Computed defect formation energy and maximum shift of a host atom for point defects in crystals that contain sulfur

Using VASP 6.6.1, the defect formation energy and maximum shift of a host atom of 18 point defects in crystals that contain sulfur were calculated with PBE+D3(BJ). The results are tabulated below.

```
crystal,crystal structure,defect,defect formation energy (eV),max. shift of a host atom (Å)
Mo2Sn2SeS7,Pm,"Se-on-Mo antisite (next to 6 S), cell of 24 atoms",3.408,2.88
WMo2S6,Cm,"S vacancy (site 5 of 6), cell of 26 atoms",3.244,0.07
Hf4Te3Se3S2,P3m1,"Te-on-Se antisite (site 2 of 3), cell of 36 atoms",0.876,0.08
PtSnS4,P2/m,"S vacancy (next to 2 Pt and 1 Sn), cell of 23 atoms",2.147,0.20
W2SeS3,P3m1,"S-on-Se antisite (site 1 of 2), cell of 36 atoms",-0.653,0.03
TiMoSe2S2,P3m1,"Se-on-S antisite (site 4 of 4), cell of 36 atoms",0.540,0.06
Sb2S3,R-3m,"S vacancy (6-fold site), cell of 34 atoms",1.920,0.32
NbW3SeS7,P3m1,"S vacancy (site 5 of 7), cell of 35 atoms",3.631,0.03
SiSnS4,P-4m2,"S vacancy (next to 2 Sn), cell of 23 atoms",0.928,0.25
Pt5Se6S4,Cm,"Pt vacancy (site 4 of 5), cell of 29 atoms",2.896,0.15
WMoTeS3,P3m1,"S vacancy (site 2 of 3), cell of 23 atoms",3.547,0.06
HfTiSe2S2,P-3m1,"Ti interstitial, cell of 25 atoms",-2.390,0.10
Ta3NbS8,Pmm2,"N interstitial, cell of 25 atoms",1.221,0.74
TaNbMo2S8,P-6m2,"Ta-on-Mo antisite, cell of 36 atoms",-0.494,0.04
In2SeS,R3m,"Se vacancy, cell of 27 atoms",1.934,0.37
TaMoTeS3,P3m1,"S vacancy (site 1 of 3), cell of 23 atoms",3.536,0.06
ZrHfTi2S8,P2/m,"S vacancy (next to 2 Hf and 1 Ti), cell of 23 atoms",3.557,0.11
WMoSe2S2,P3m1,"S vacancy (site 4 of 4), cell of 35 atoms",3.598,0.04
```

A mean maximum shift of a host atom of 1.11 Å is found for the 3 crystals that contain tin. For the others, the mean is 0.15 Å. No consistent tendency links the defect formation energy to the maximum shift of a host atom among the listed crystals.